# Table: lattice parameter a and formation energy of crystals of space group Ia-3 that contain oxygen

The table lists lattice parameter a and formation energy for 7 crystals of space group Ia-3 that contain oxygen, calculated with PBEsol in Quantum ESPRESSO 7.5. The mean atomic mass is not a calculated result. It follows from the formula.

| crystal | a (Å) | mean atomic mass (u) | formation energy (eV/atom) |
|---|---|---|---|
| Y2O3 | 10.5447 | 45.16 | −3.68 |
| Sc2O3 | 9.7873 | 27.58 | −3.67 |
| La2O3 | 11.2912 | 65.16 | −3.48 |
| Al2O3 | 8.9169 | 20.39 | −3.07 |
| Ga2O3 | 9.2945 | 37.49 | −1.92 |
| In2O3 | 10.1388 | 55.53 | −1.69 |
| Mn2O3 | 9.3832 | 31.57 | −1.68 |

La2O3 has the largest lattice parameter a (11.2912 Å), Al2O3 the smallest (8.9169 Å). As a rule, though not without exceptions, a crystal with a larger lattice parameter a also has a higher mean atomic mass. Not every pair follows this. For Sc2O3 the lattice parameter a is 9.7873 Å, for Ga2O3 it is 9.2945 Å, yet the mean atomic mass of Sc2O3, at 27.58 u, is lower than the 37.49 u of Ga2O3. Replacing one element by the next one down its group raises the lattice parameter a at every step: Sc2O3 9.7873 Å, Y2O3 10.5447 Å, La2O3 11.2912 Å.